For each of 17 films that contain silicon, the following table gives the surface energy and work function as calculated with r2SCAN in the unnamed plane-wave code.

| crystal | crystal structure | film | surface energy (J/m²) | work function (eV) |
|---|---|---|---|---|
| BaSi2(11-20) | CdI2 type | 8.2 Å | 0.50 | 2.988 |
| MoSiSn(0001) | P3_212 | 4.7 Å | 1.15 | 4.456 |
| Si4C(010) | C2/m | 7.0 Å | 1.23 | 4.691 |
| ThRhSi3(100) | I4mm | 8.5 Å | 1.30 | 3.859 |
| ThPt2Si2(100) | P4/nmm | 8.5 Å | 1.53 | 4.049 |
| Pt2Si(10-10) | P-62m | 16.9 Å | 1.60 | 5.144 |
| Pd2SiGe(010) | Pmc2_1 | 6.3 Å | 1.61 | 4.306 |
| RuSi(110) | CsCl type | 10.2 Å | 1.70 | 4.985 |
| Co2NiSi6(100) | I4/mmm | 3.8 Å | 1.74 | 4.808 |
| TiSi2(001) | Fddd | 4.3 Å | 1.91 | 3.901 |
| TiTaSi4(100) | Amm2 | 5.3 Å | 2.04 | 4.677 |
| NbSi2(11-20) | P6_422 | 8.7 Å | 2.09 | 4.154 |
| TaSi2(11-20) | P6_222 | 8.7 Å | 2.17 | 4.170 |
| MoSi2(110) | I4/mmm | 9.0 Å | 2.28 | 4.135 |
| TiPtSi(010) | Pnma | 7.6 Å | 2.41 | 4.711 |
| TiSi(001) | Pnma | 5.0 Å | 2.53 | 4.338 |
| VCoSi(110) | half-Heusler | 5.7 Å | 2.96 | 4.502 |

With 2.96 J/m², VCoSi(110) shows the highest surface energy in the table, while the lowest surface energy, 0.50 J/m², belongs to BaSi2(11-20). Within this set, the surface energy does not follow the work function in any obvious way.